# Crystals that contain chlorine compared by volume per atom, density and minimum optical phonon frequency

Below are 16 crystals that contain chlorine. The volume per atom, density and minimum optical phonon frequency shown for them are MACE-MPA-0 results from MACE.

| crystal | structure | volume per atom (Å³) | density (g/cm³) | min. optical phonon at Γ (cm⁻¹) |
|---|---|---|---|---|
| Li6IClO2 | P4/mmm | 13.4 | 2.92 | 56 |
| Ca2ZnCl2O2 | I4/mmm | 16.7 | 3.53 | 77 |
| CaClF | P4/nmm | 17.4 | 3.00 | 126 |
| Li6CdCl8 | Fm-3m | 19.1 | 2.54 | 72 |
| TiCl2 | fluorite | 19.9 | 3.31 | 82 |
| TiPtP2Cl2 | P2/m | 20.2 | 5.14 | -159 |
| LiGaPtCl6 | P-31c | 21.2 | 4.22 | -120 |
| Ti2Pb2P3Cl3 | P-6m2 | 21.6 | 5.46 | -97 |
| Mg3H2Cl4 | I4/mmm | 22.4 | 1.79 | 50 |
| Cr2Cl5 | C2/c | 23.5 | 2.84 | -36 |
| Na2Ag2BrCl3 | Pmm2 | 23.8 | 3.91 | 19 |
| Mg2BiCl | R3m | 28.0 | 4.34 | -49 |
| K2ReBr3Cl3 | R3m | 31.6 | 3.56 | -28 |
| Rb2PdCl4 | P4/mmm | 35.4 | 2.81 | 58 |
| Cs2Sn2I3Cl3 | P-4m2 | 42.8 | 3.84 | -132 |
| Cs3ICl2 | P-6m2 | 48.3 | 3.42 | 24 |

Put the minimum optical phonon frequency next to the density. Where the minimum optical phonon frequency is higher, the density is mostly lower. Not every pair follows this. For Ca2ZnCl2O2, the minimum optical phonon frequency is 77 cm⁻¹, above the -36 cm⁻¹ of Cr2Cl5. But the density of Ca2ZnCl2O2 is 3.53 g/cm³, which is higher than the 2.84 g/cm³ of Cr2Cl5. Ti2Pb2P3Cl3 has the highest density here, 5.46 g/cm³. Mg3H2Cl4 has the lowest, 1.79 g/cm³.

The table lists the phonon frequencies. Any negative value in it is really an imaginary frequency. Where one shows up, the structure is not stable in this form.